Computed maximum zone-centre phonon frequency without LO shift and minimum optical phonon frequency of crystals that contain rubidium

The table lists 15 crystals that contain rubidium with their maximum zone-centre phonon frequency without LO shift and minimum optical phonon frequency. We calculated these values with PET-OMat-S, using UPET.

| crystal | max. phonon at Γ, no LO shift (cm⁻¹) | min. optical phonon at Γ (cm⁻¹) |
|---|---|---|
| RbV2SbO6 (I-42m) | 753.12 | -473 |
| Rb4AgCl5 (Immm) | 166.46 | -78 |
| RbNaSn2I6 (P4/mmm) | 112.43 | -76 |
| RbKVF6 (F-43m) | 583.33 | -69 |
| Rb4CuBiBr3 (P-6m2) | 327.12 | -62 |
| RbLaAs (Imm2) | 157.67 | -55 |
| RbClO4 (F-43m) | 1014.27 | -43 |
| RbTlSn2I6 (P4/mmm) | 111.46 | -34 |
| CsRbCl8 (Pc) | 378.47 | 12 |
| CsRbCa2Cl6 (P4/mmm) | 249.78 | 14 |
| Rb5Cd2As3 (I4/mmm) | 136.58 | 32 |
| RbAlCuN2 (P-4m2) | 578.04 | 45 |
| RbLaCl4 (R-3m) | 232.37 | 48 |
| CsRbLu2Se4 (C2/m) | 165.79 | 50 |
| RbKLu2S4 (C2/m) | 273.30 | 70 |

Among these crystals, the minimum optical phonon frequency is highest for RbKLu2S4 (70 cm⁻¹). It is lowest for RbV2SbO6 (-473 cm⁻¹). In this set, the minimum optical phonon frequency does not follow the maximum zone-centre phonon frequency without LO shift in any clear way. In the table, imaginary phonon frequencies are listed as negative values. Their presence shows that the structure is unstable as given.